Here we have 16 point defects in crystals that contain scandium, and for each one the table lists the outward shift of the neighbours, defect formation energy and maximum shift of a host atom, all calculated with MACE-MPA-0 in MACE.

| crystal | crystal structure | defect | mean outward shift of neighbours (Å) | defect formation energy (eV) | max. shift of a host atom (Å) |
|---|---|---|---|---|---|
| ScCuS2 | P3m1 | Cu vacancy, cell of 35 atoms | 0.02 | -0.11 | 0.0 |
| ScGaN2 | R-3m | Ga-on-Sc antisite, cell of 28 atoms | -0.05 | 3.89 | 0.1 |
| ScCu | CsCl type | Sc-on-Cu antisite, cell of 32 atoms | 0.12 | 2.07 | 0.1 |
| ScAlCu2O4 | P2/m | Sc-on-Cu antisite (6-fold site), cell of 32 atoms | 0.09 | -2.68 | 0.1 |
| ScVSi2 | Pmn2_1 | V-on-Si antisite (next to 4 Sc, 2 Si and 3 V), cell of 32 atoms | 0.02 | 1.58 | 0.2 |
| ScGaCu2O4 | P-3m1 | Sc vacancy, cell of 31 atoms | 0.16 | 9.61 | 0.2 |
| ScBiSO2 | P-6m2 | Sc-on-Bi antisite, cell of 30 atoms | -0.13 | -5.23 | 0.2 |
| Sc2GaInO6 | R3 | Ga-on-In antisite, cell of 40 atoms | -0.12 | -0.55 | 0.2 |
| ScInN2 | P3m1 | N vacancy (next to 3 In and 1 Sc), −2% biaxial strain in the (0001) plane, cell of 35 atoms | -0.13 | 1.03 | 0.2 |
| LiScO2 | I4_1/amd | O vacancy, cell of 31 atoms | 0.10 | 6.99 | 0.2 |
| Sc2O3 | Ia-3 | Sc vacancy (site 1 of 2), cell of 39 atoms | 0.21 | 12.11 | 0.2 |
| Sc2AlGaN4 | I-4 | Al vacancy, cell of 31 atoms | 0.32 | 7.77 | 0.3 |
| ScAlIn2N4 | C2/m | Al-on-In antisite, cell of 32 atoms | -0.16 | -2.70 | 0.4 |
| ScAl3O6 | Cm | Al vacancy (site 2 of 3), cell of 29 atoms | 0.18 | 10.92 | 0.4 |
| ScInCdO4 | R3m | In vacancy, cell of 27 atoms | 0.32 | 7.27 | 0.5 |
| LuScTa2O8 | P2 | Ta vacancy (site 1 of 2), cell of 23 atoms | 0.26 | 17.63 | 0.5 |

Nothing in the table has a defect formation energy above that of the Ta vacancy in LuScTa2O8, 17.63 eV, or below that of the Sc-on-Bi antisite in ScBiSO2, -5.23 eV. As a rough rule in this table, a higher defect formation energy goes along with a larger outward shift of the neighbours, with some exceptions. Not every pair fits. With 3.89 eV, the Ga-on-Sc antisite in ScGaN2 has a higher defect formation energy than the Sc-on-Cu antisite in ScAlCu2O4 (-2.68 eV), and still its outward shift of the neighbours of -0.05 Å is smaller than that of the Sc-on-Cu antisite in ScAlCu2O4, 0.09 Å. Next, the Al vacancy in ScAl3O6 and the In vacancy in ScInCdO4 give us one more exception. Even though the Al vacancy in ScAl3O6 has the higher defect formation energy (10.92 eV, compared with 7.27 eV for the In vacancy in ScInCdO4), the outward shift of the neighbours of the Al vacancy in ScAl3O6 is smaller, at 0.18 Å against 0.32 Å. In defect formation energy, the Sc-on-Cu antisite in ScAlCu2O4 and the Al-on-In antisite in ScAlIn2N4 are almost level, -2.68 eV against -2.70 eV. In outward shift of the neighbours they are clearly apart, 0.09 Å against -0.16 Å. Here we treat the defects as neutral, and the energies assume atoms are exchanged with the pure elements.